# Calculated band gaps across crystals of two elements

Calculations with WC in GPAW supply the band gaps of the 10 crystals of two elements gathered in the following table. The crystal structures had been relaxed with PBE before these calculations. The mean atomic mass is given by the chemical formula alone and was not calculated.

```
crystal   structure  mean atomic mass (u)  band gap (eV)
BiF3           Pnma                 66.49            4.4
HfO2         Pca2_1                 70.16            4.3
InTe         I4/mcm                121.21            0.0
ZnSe         P6_3mc                 72.18            1.0
SiO2         P6_222                 20.03            5.8
SbAs3          R-3m                 86.63            0.0
SnO2         P6_222                 50.24            1.8
Fe3Ni    Cu3Au type                 56.56            0.0
NiAg        WC type                 83.28            0.0
Pt2Ge3        P-3m1                121.61            0.0
```

In general, a higher mean atomic mass goes with a smaller band gap, though not in every case. One exception is ZnSe: its mean atomic mass is higher than that of Fe3Ni (72.18 u against 56.56 u), yet its band gap, 1.0 eV, is larger than that of Fe3Ni, 0.0 eV. Averaged over the 3 crystals that contain oxygen, the band gap comes to 4.0 eV, while the others average 0.8 eV.